### On the elastic constant C44, volume per atom and effective hole mass of crystals of four elements

The table lists the elastic constant C44, volume per atom and effective hole mass of 19 crystals of four elements, calculated with PBE+D3(BJ) in the unnamed plane-wave code.

```
crystal      structure  C44 (GPa)  volume per atom (Å³)  hole mass (mₑ)
WMoSeS3           P3m1       21.7                 17.94            0.73
Mo2TeSeS2          R3m       22.9                 19.38            0.88
W2Mo2TeSe7        P3m1       23.3                 20.30            1.23
Zr3Hf4TiS16      P-3m1       12.7                 21.32            0.61
WMoTe2Se2        P-6m2       27.1                 21.88            0.59
Zn3CdBr2Cl6       P3m1        5.0                 23.19            0.90
Al4TeSe2S         P3m1        9.0                 25.15            0.31
GaInSeS            R3m       11.0                 25.26            0.23
BiSbSeS2           R3m       25.4                 25.39            0.35
Zr3HfP4I4         P3m1       14.4                 26.28            1.07
BiSbSe2S           R3m       27.6                 26.32            0.44
Al4Te2SeS         P3m1        9.4                 26.57            0.37
KYI2F2             R3m       10.3                 27.16            0.79
ScSbTe2S           R3m       22.6                 27.26            0.23
LuTlAsCl           R3m        7.0                 28.03            0.83
LaBiTe2O        P4/nmm        6.9                 28.65            0.66
ScBiTe2Se          R3m       30.0                 28.78            0.15
In8TeSe6S          R3m       10.2                 29.74            0.13
Ga2In2Te3S         R3m       13.1                 30.10            0.34
```

We saw no clear link between the volume per atom and the elastic constant C44 of these crystals. The lowest elastic constant C44 in the table belonged to Zn3CdBr2Cl6 (5.0 GPa), the highest to ScBiTe2Se (30.0 GPa). The volume per atom of BiSbSe2S (26.32 Å³) was close to that of Al4Te2SeS (26.57 Å³), yet their elastic constant C44 differed clearly, 27.6 GPa against 9.4 GPa. Taken as a group, the 3 crystals that contain antimony averaged 25.2 GPa in elastic constant C44, the remaining ones 14.6 GPa.